**Point defects in crystals that contain tin: distance to the site's neighbours and change in volume per atom**

Below you will find 14 point defects in crystals that contain tin with their distance to the site's neighbours and change in volume per atom, all of them computed with r2SCAN in the unnamed plane-wave code.

```
crystal      crystal structure                                           defect  mean distance to neighbours (Å)  change in volume (%)
GeSn                  wurtzite                        C-doped, cell of 48 atoms                             2.29                -2.423
CdCuAgSnSe4                I-4                        S-doped, cell of 40 atoms                             2.46                -0.731
Au5Sn                      R32                        V-doped, cell of 24 atoms                             2.92                -0.391
Si6GeSn                  P-42m                       As-doped, cell of 32 atoms                             2.45                -0.196
La3SnO3                   C2/m                       In-doped, cell of 28 atoms                             3.88                -0.158
CuAg5Sn2                    Pm  20% Au, +0.8% biaxial strain in the (001) plane                             2.95                 0.022
Si5GeSn2                   R3m                        P-doped, cell of 48 atoms                             2.50                 0.112
Si2GeSnC2                 P3m1                        B-doped, cell of 36 atoms                             1.94                 0.470
HfSn3S8                   R-3m                        P-doped, cell of 48 atoms                             2.58                 0.608
ZnSnAs2                  I-42d                       Bi-doped, cell of 32 atoms                             2.78                 1.269
Cu2ZnSnSe4                 I-4                        I-doped, cell of 40 atoms                             2.80                 2.237
Si4GeSn3                    P2                                         6.25% Bi                             2.80                 2.809
Si4Ge3Sn4C5                 Pm                                            10% P                             2.35                 4.201
Sc2Au2GeSn               P-4m2                                           25% Pb                             3.02                 8.087
```

The distance to the site's neighbours ranges from 1.94 Å for B-doped Si2GeSnC2 to 3.88 Å for In-doped La3SnO3. I don't see a clear connection between the change in volume per atom and the distance to the site's neighbours in these results. Taking the 5 crystals that contain silicon on their own, their distance to the site's neighbours averages 2.41 Å, against 2.85 Å for the rest.